The table lists the formation energy and volume per atom of 11 crystals of 5 elements. I calculated all values with PET-OMat-S in UPET.

```json
[
  {"crystal": "GeSnSb2Te4Se", "structure": "Cm", "formation energy (eV/atom)": -0.142, "volume per atom (Å³)": 32.79},
  {"crystal": "CdSn2Pb3Te4Se2", "structure": "Cmmm", "formation energy (eV/atom)": -0.373, "volume per atom (Å³)": 31.81},
  {"crystal": "CsLuScAsC", "structure": "P4mm", "formation energy (eV/atom)": -0.417, "volume per atom (Å³)": 31.30},
  {"crystal": "Sn2Pb4TeSeS4", "structure": "Amm2", "formation energy (eV/atom)": -0.451, "volume per atom (Å³)": 29.42},
  {"crystal": "ZnCuAgSnSe4", "structure": "I-4", "formation energy (eV/atom)": -0.372, "volume per atom (Å³)": 25.50},
  {"crystal": "Tl2CuAgSn4P8", "structure": "C2", "formation energy (eV/atom)": 0.014, "volume per atom (Å³)": 25.37},
  {"crystal": "Al5GaSb2As3P", "structure": "Pm", "formation energy (eV/atom)": -0.339, "volume per atom (Å³)": 25.17},
  {"crystal": "AlGaIn2As2P2", "structure": "Cm", "formation energy (eV/atom)": -0.320, "volume per atom (Å³)": 25.01},
  {"crystal": "Ni2PtIrSi3Ge", "structure": "Pm", "formation energy (eV/atom)": -0.531, "volume per atom (Å³)": 13.87},
  {"crystal": "AlInB4P3N3", "structure": "Cm", "formation energy (eV/atom)": -0.230, "volume per atom (Å³)": 11.25},
  {"crystal": "HfTa2W2MoC6", "structure": "Pm", "formation energy (eV/atom)": -0.300, "volume per atom (Å³)": 11.04}
]
```

Of the crystals in the table, GeSnSb2Te4Se has the largest volume per atom, at 32.79 Å³, and HfTa2W2MoC6 has the smallest volume per atom, at 11.04 Å³. The formation energy does not follow the volume per atom in any clear way here. Tl2CuAgSn4P8 and Al5GaSb2As3P have nearly the same volume per atom (25.37 Å³ and 25.17 Å³) but clearly different values of the formation energy (0.014 eV/atom and -0.339 eV/atom).